This table collects calculated degree of spin polarisation near the Fermi level and maximum atomic spin moment for 10 crystals of three elements, obtained with r2SCAN as implemented in VASP. Structural relaxation preceded the calculations and was done with PBEsol. No calculation is needed for the mean atomic mass, which is determined by the formula.

| crystal | structure | degree of spin polarisation (%) | max. spin moment of an atom (μB) | mean atomic mass (u) |
|---|---|---|---|---|
| TiCr3O6 | R3 | 100 | 2.81 | 29.98 |
| Fe3NiO | Pm-3m | 80 | 2.57 | 48.45 |
| Fe3NiN | Pm-3m | 72 | 2.67 | 48.05 |
| Fe3NiP | Pm-3m | 71 | 2.55 | 51.44 |
| Fe3NiC | Pm-3m | 61 | 2.59 | 47.65 |
| MnCoSb4 | P2/m | 47 | 2.73 | 100.15 |
| FeIr3Sn4 | R3 | 44 | 2.20 | 138.42 |
| FeCoSb4 | P2/m | 16 | 0.81 | 100.30 |
| AlCoCu | P3m1 | 5 | 1.48 | 49.82 |
| TiV3O6 | R3 | 4 | 1.89 | 29.67 |

In general, a higher degree of spin polarisation near the Fermi level goes with a larger maximum atomic spin moment in this table, though not in every case. This does not hold for Fe3NiO and MnCoSb4. The degree of spin polarisation near the Fermi level of Fe3NiO is higher (80 % against 47 %), while its maximum atomic spin moment is smaller (2.57 μB against 2.73 μB). Among these crystals, the highest degree of spin polarisation near the Fermi level belongs to TiCr3O6, at 100 %, and the lowest to TiV3O6, at 4 %. Split by whether they contain cobalt, the crystals give mean values of degree of spin polarisation near the Fermi level of 23 % for the 3 that do and 62 % for those that do not.